### Maximum zone-centre phonon frequency without LO shift and mean nearest-neighbour distance of crystals of space group P4_2/mnm

Values for maximum zone-centre phonon frequency without LO shift and mean nearest-neighbour distance of 9 crystals of space group P4_2/mnm come from r2SCAN calculations run in the unnamed code.

| crystal | max. phonon at Γ, no LO shift (cm⁻¹) | mean nearest-neighbour distance (Å) |
|---|---|---|
| GaN | 751.64 | 1.92 |
| AlP | 466.66 | 2.36 |
| TaO2 | 706.39 | 2.00 |
| Ga3Ru | 315.28 | 2.45 |
| MgS | 367.97 | 2.43 |
| VO2 | 645.62 | 1.91 |
| TiSe2 | 312.97 | 2.49 |
| MgTe | 277.19 | 2.78 |
| WO2 | 727.47 | 1.96 |

Where the mean nearest-neighbour distance is larger, the maximum zone-centre phonon frequency without LO shift is mostly lower. WO2 breaks the pattern relative to VO2, with a larger mean nearest-neighbour distance (1.96 Å vs 1.91 Å) but a higher maximum zone-centre phonon frequency without LO shift (727.47 cm⁻¹ vs 645.62 cm⁻¹).